The elastic constant C13 and elastic constant C11 of 10 crystals that contain silicon were obtained from PET-OMAD-S calculations performed with UPET 0.3.1 and are collected in the table.

| crystal | structure | C13 (GPa) | C11 (GPa) |
|---|---|---|---|
| ZrNi2Si2 | I4/mmm | 148.09 | 231.1 |
| SiO2 | P4_32_12 | -9.20 | 48.7 |
| Ti2GaSi | P6_3/mmc | 98.10 | 102.5 |
| Si3Sn5 | P3m1 | 32.55 | 77.0 |
| NbWSiC | R3m | 201.87 | 208.2 |
| CuSiAsS | R3m | 42.49 | 142.5 |
| Zr2Ta3Si2C3 | R3m | 141.54 | 286.3 |
| YCo2Si2 | I4/mmm | 94.24 | 260.3 |
| Si4GeSn | I-4m2 | 55.20 | 131.5 |
| SiSn | P-3m1 | 39.20 | 72.0 |

The extremes of the elastic constant C11 are given by Zr2Ta3Si2C3 with 286.3 GPa at the upper end and by SiO2 with 48.7 GPa at the lower end. Crystals with a higher elastic constant C13 tend to have a higher elastic constant C11 as well.

Not every pair fits. For Ti2GaSi the elastic constant C13 is 98.10 GPa and the elastic constant C11 is 102.5 GPa. For CuSiAsS they are 42.49 GPa and 142.5 GPa. The elastic constant C11 of Ti2GaSi is lower, although its elastic constant C13 is higher. A mean elastic constant C11 of 93.5 GPa is obtained for the 3 crystals that contain tin, compared with 182.8 GPa for the rest.